Crystals of three elements: minimum direct gap and static permittivity

The table lists minimum direct gap and static permittivity for 17 crystals of three elements, calculated with AM05 in VASP 6.6.1.

```
crystal                    minimum direct gap (eV)  static relative permittivity
B3PN2 (I-4m2)                                1.444                          9.84
HfPdGe (half-Heusler)                        1.504                         21.83
TiPdGe (half-Heusler)                        1.515                         26.33
Be4Se3O (P-43m)                              1.620                          9.74
LiAgF2 (P3m1)                                1.874                          9.72
Mg3ZnTe4 (P-43m)                             1.889                          8.73
LiAgF2 (P6_3/mmc)                            2.043                         14.56
Be4S3O (P-43m)                               2.398                          8.50
MgTiO3 (P4mm)                                3.161                         13.01
HfGeO4 (I-4m2)                               3.323                         11.62
SrSiO3 (cubic perovskite)                    3.627                         19.65
K2MgH4 (I4/mmm)                              3.775                          7.99
LaGaO3 (R-3c)                                3.856                         36.62
TiSiO4 (F-43m)                               4.272                          4.89
Sr2SiO4 (I4/mmm)                             4.636                         16.83
AlBN2 (P3m1)                                 5.073                         10.25
Ca2SiO4 (I4/mmm)                             5.120                         16.28
```

Here the minimum direct gap says little about the static permittivity. The static permittivity is highest for LaGaO3 (36.62) and lowest for TiSiO4 (4.89).